The minimum direct gap, effective electron mass and effective hole mass in this table rest on calculations with LDA (VWN) in FLEUR and cover 11 crystals of three elements. The crystal structures come from an earlier relaxation with a different method, r2SCAN. The formula gives the mean atomic mass directly. It is not an outcome of the calculations.

| crystal | structure | minimum direct gap (eV) | electron mass (mₑ) | mean atomic mass (u) | hole mass (mₑ) |
|---|---|---|---|---|---|
| NaTaO2 | P6_3/mmc | 1.4 | 3.35 | 59 | 0.626 |
| Na3TaS4 | I-43m | 2.1 | 1.16 | 47 | 0.830 |
| LiTaO2 | P6_3/mmc | 1.9 | 1.41 | 55 | 0.661 |
| CsGeBr3 | cubic perovskite | 0.6 | 0.12 | 89 | 0.060 |
| B2PN | P-4m2 | 0.5 | 0.28 | 17 | 0.275 |
| ZrSiC2 | P6_3mc | 0.8 | 0.48 | 36 | 0.723 |
| TaFeSb | half-Heusler | 1.5 | 0.34 | 120 | 0.936 |
| GaBP2 | P3m1 | 1.0 | 0.32 | 36 | 0.314 |
| ZrHf2O6 | P-3m1 | 3.5 | 0.95 | 60 | 0.714 |
| La2MgO4 | I4/mmm | 2.5 | 0.56 | 52 | 1.737 |
| B3Sb2As | P3m1 | 1.0 | 0.31 | 58 | 0.217 |

The minimum direct gap and the effective electron mass mostly rise together: a larger minimum direct gap usually comes with a larger effective electron mass. Compared with NaTaO2, La2MgO4 has a larger minimum direct gap (2.5 eV against 1.4 eV) and still an effective electron mass that is smaller (0.56 mₑ against 3.35 mₑ). The table places ZrHf2O6 at the top in minimum direct gap with 3.5 eV and B2PN at the bottom with 0.5 eV.